Density, volume per atom and bulk modulus of crystals of four elements

The table below lists the density, volume per atom and bulk modulus of 16 crystals of four elements, calculated with EAM in LAMMPS. Unlike the other columns, the mean atomic mass comes from the formula alone and not from the calculations.

\begin{tabular}{lrrrrr}
\hline
crystal & structure & density (g/cm³) & mean atomic mass (u) & volume per atom (Å³) & bulk modulus (GPa) \\
\hline
NiAuPdPt & Cm & 16.0 & 139.29 & 14.4 & 193.2 \\
TaNiWMo & F-43m & 14.1 & 129.86 & 15.3 & 216.8 \\
CoNiPd2Pt2 & P2\_1/m & 14.8 & 120.10 & 13.5 & 225.8 \\
FeCo3Pt3Mo & Pmm2 & 14.6 & 114.23 & 13.0 & 205.6 \\
FeCoNiPt & Imm2 & 13.0 & 92.14 & 11.8 & 179.1 \\
FeCo5NiPt & Immm & 11.1 & 75.54 & 11.3 & 179.9 \\
Fe2CoNiPd2 & Amm2 & 9.7 & 73.69 & 12.7 & 160.6 \\
Fe2Ni8PdPt & P2/m & 10.6 & 73.56 & 11.5 & 174.1 \\
Fe3CoNi5Pd3 & Pmm2 & 9.5 & 69.93 & 12.2 & 151.3 \\
FeCo3Ni3Pd2 & P31m & 9.5 & 69.06 & 12.1 & 157.8 \\
Co2Ni2CuPd & P3m1 & 9.4 & 67.54 & 12.0 & 154.7 \\
Fe3CoCuPd & Amm2 & 8.9 & 66.07 & 12.3 & 139.2 \\
Fe3Co3Ni4Pd2 & Cm & 9.2 & 66.00 & 11.9 & 153.4 \\
Fe2Co2NiPd & P4/mmm & 9.2 & 65.78 & 11.9 & 167.5 \\
Fe2CoNi4Pd & Pmmm & 9.1 & 63.98 & 11.7 & 153.5 \\
Fe4CoNi2Pd & Amm2 & 8.8 & 63.26 & 12.0 & 139.8 \\
\hline
\end{tabular}

CoNiPd2Pt2 shows the highest bulk modulus in the table (225.8 GPa), while the lowest belongs to Fe3CoCuPd (139.2 GPa). Taken as a whole, the table shows a tendency for the density to be higher in crystals whose bulk modulus is higher. Not every pair follows the pattern. For Fe2Co2NiPd and Fe3CoNi5Pd3, the bulk moduli are 167.5 GPa and 151.3 GPa, so Fe2Co2NiPd has the higher bulk modulus, yet the densities are 9.2 g/cm³ and 9.5 g/cm³, and the density of Fe2Co2NiPd is the lower one. For the 12 crystals in the table that contain iron, the mean bulk modulus comes to 163.5 GPa. The remaining crystals have a mean of 197.6 GPa.